For 9 crystals of space group Pm-3m that contain bromine, the formation energy and lattice parameter a were calculated with PET-OMat-S using UPET 0.3.1, and the results are collected in the table below.

| crystal | formation energy (eV/atom) | a (Å) |
|---|---|---|
| Ca3AsBr3 | -1.8713 | 5.964 |
| GaIn3Br3 | -0.5539 | 5.995 |
| La3CoBr3 | -1.2487 | 6.026 |
| Ce3GaBr3 | -1.2735 | 6.057 |
| La3MnBr3 | -1.1429 | 6.067 |
| La3GaBr3 | -1.5077 | 6.141 |
| GaBi3Br3 | -0.2240 | 6.158 |
| La3ScBr3 | -1.0183 | 6.224 |
| Sr3AsBr3 | -1.9276 | 6.294 |

The largest lattice parameter a here is that of Sr3AsBr3, 6.294 Å, and the smallest is found for Ca3AsBr3, 5.964 Å. Knowing the formation energy of a crystal in this table tells us little about its lattice parameter a.